# Crystals with the bcc structure: density and lattice parameter a

The table below lists the density and lattice parameter a of 6 crystals with the bcc structure, all calculated with PBE+D3(BJ) in GPAW.

```
crystal  density (g/cm³)  a (Å)
Nb                 8.851   3.27
Fe                 8.317   2.81
Sn                 7.561   3.74
V                  6.542   2.96
Ti                 4.900   3.19
Li                 0.625   3.33
```

Knowing the density of a crystal here tells us little about its lattice parameter a. Between Fe, at 2.81 Å, and Sn, at 3.74 Å, lie the lattice parameters a of all the other crystals.